Using the unnamed code with rVV10, the volume per atom and density of states near the Fermi level were calculated for 10 crystals of space group P3m1. The table below shows what came out. The mean atomic mass is given for reference. It follows from the formula and is not something the calculations produce.

```
crystal     volume per atom (Å³)  DOS within 0.2 eV of the Fermi level (states/eV per atom)  mean atomic mass (u)
TaSi2SnC2                   14.7                                                        0.6                 63.31
TiSnTe4                     31.2                                                        0.6                112.83
Si3GeSnC3                   14.7                                                        0.2                 38.95
TiC                         11.4                                                        0.5                 29.94
NbMoTeSe3                   23.4                                                        0.6                 92.23
GePb4C3                     22.9                                                        0.3                117.18
Si3Ge2PbC2                  17.2                                                        0.2                 57.59
ZrWTe3S                     26.3                                                        0.5                114.99
Mg2FeBr5Cl                  25.5                                                        0.3                 59.94
Ti2MoSe2S4                  20.1                                                        0.3                 53.10
```

The mean atomic mass and the volume per atom tend to go together here. In most cases, a crystal whose mean atomic mass is higher also has a volume per atom that is larger, although there can be exceptions. TaSi2SnC2 does not follow this pattern. Its mean atomic mass of 63.31 u is higher than the 53.10 u of Ti2MoSe2S4, yet its volume per atom, 14.7 Å³, is smaller than that of Ti2MoSe2S4 (20.1 Å³). A second exception appears when we compare GePb4C3 with TiSnTe4. The mean atomic mass of GePb4C3 is 117.18 u, against 112.83 u for TiSnTe4, yet its volume per atom of 22.9 Å³ is smaller than the 31.2 Å³ of TiSnTe4.

One point to remember is that some of these crystals exist only on paper. Calculations of this kind do not show whether they can all be made.